For 9 crystals of three elements, the mean nearest-neighbour distance and Poisson's ratio were calculated with PET-MAD-S 1.6 using UPET, and the results are collected in the table below.

| crystal | structure | mean nearest-neighbour distance (Å) | Poisson's ratio |
|---|---|---|---|
| SiCN2 | Pmn2_1 | 1.5435 | 0.20 |
| Si4PbC5 | R3m | 1.9092 | 0.21 |
| AlBN2 | P-4m2 | 1.6925 | 0.21 |
| Al2CS | R3m | 2.0334 | 0.22 |
| Mg4HfN4 | P-43m | 2.0918 | 0.24 |
| Sn2SeS3 | R-3m | 2.6039 | 0.25 |
| Cs3RbF4 | Pm-3m | 2.9681 | 0.29 |
| Ta3NbC2 | P3m1 | 2.1923 | 0.31 |
| Cs2Pt3S4 | Fmmm | 2.6574 | 0.32 |

The mean nearest-neighbour distance ranges from 1.5435 Å for SiCN2 to 2.9681 Å for Cs3RbF4. As a general tendency, rather than a rule, the crystals with a larger mean nearest-neighbour distance are also those with a higher Poisson's ratio. Compared with Ta3NbC2, Sn2SeS3 has the larger mean nearest-neighbour distance (2.6039 Å against 2.1923 Å) and nevertheless the lower Poisson's ratio (0.25 against 0.31), contrary to the tendency.